Crystals that contain scandium: band gap and effective hole mass from calculation

Using the unnamed code, the band gap and effective hole mass of the 15 crystals that contain scandium collected in this table were computed with PBEsol. No calculation is involved in the mean atomic mass, which follows from the composition given by the formula.

<table>
<tr><th>crystal</th><th>structure</th><th>mean atomic mass (u)</th><th>band gap (eV)</th><th>hole mass (mₑ)</th></tr>
<tr><td>ScAl2B2N5</td><td>R3m</td><td>19.1</td><td>2.35</td><td>0.8</td></tr>
<tr><td>ScBN2</td><td>P3m1</td><td>20.9</td><td>1.53</td><td>0.8</td></tr>
<tr><td>ScAlO3</td><td>R3c</td><td>24.0</td><td>4.75</td><td>1.1</td></tr>
<tr><td>Sc2AlN3</td><td>P2_1/m</td><td>26.5</td><td>0.34</td><td>0.4</td></tr>
<tr><td>Sc7AlN8</td><td>Fmm2</td><td>28.4</td><td>0.51</td><td>0.4</td></tr>
<tr><td>Sc3V3N8</td><td>P-6</td><td>28.6</td><td>0.60</td><td>1.2</td></tr>
<tr><td>Sc4GaN5</td><td>C2/m</td><td>32.0</td><td>0.34</td><td>0.4</td></tr>
<tr><td>ScNbO4</td><td>I-4m2</td><td>33.6</td><td>2.09</td><td>1.8</td></tr>
<tr><td>Sc2TaVO8</td><td>I-4</td><td>37.5</td><td>2.42</td><td>2.0</td></tr>
<tr><td>ScZn3InO6</td><td>R3m</td><td>41.1</td><td>1.32</td><td>1.4</td></tr>
<tr><td>Y5Sc3In4N12</td><td>I-4m2</td><td>50.3</td><td>0.40</td><td>0.3</td></tr>
<tr><td>Sc2TaBiO8</td><td>I-4</td><td>50.7</td><td>1.49</td><td>1.8</td></tr>
<tr><td>LaSc2BiO6</td><td>R3</td><td>53.4</td><td>2.98</td><td>9.1</td></tr>
<tr><td>ScBi3Se2O4</td><td>Amm2</td><td>89.4</td><td>1.30</td><td>0.7</td></tr>
<tr><td>ScAuGe</td><td>half-Heusler</td><td>104.9</td><td>0.31</td><td>0.2</td></tr>
</table>

Crystals with a larger effective hole mass tend to have a larger band gap as well. One deviation concerns ScNbO4 and ScAlO3, where the effective hole mass is larger for ScNbO4 (1.8 mₑ, compared with 1.1 mₑ for ScAlO3) but the band gap of ScNbO4 (2.09 eV) is smaller than that of ScAlO3 (4.75 eV).

The 7 crystals that contain oxygen have a mean band gap of 2.34 eV, compared with 0.80 eV for the rest. At the upper end of the range of band gap lies ScAlO3 with 4.75 eV, and at the lower end ScAuGe with 0.31 eV.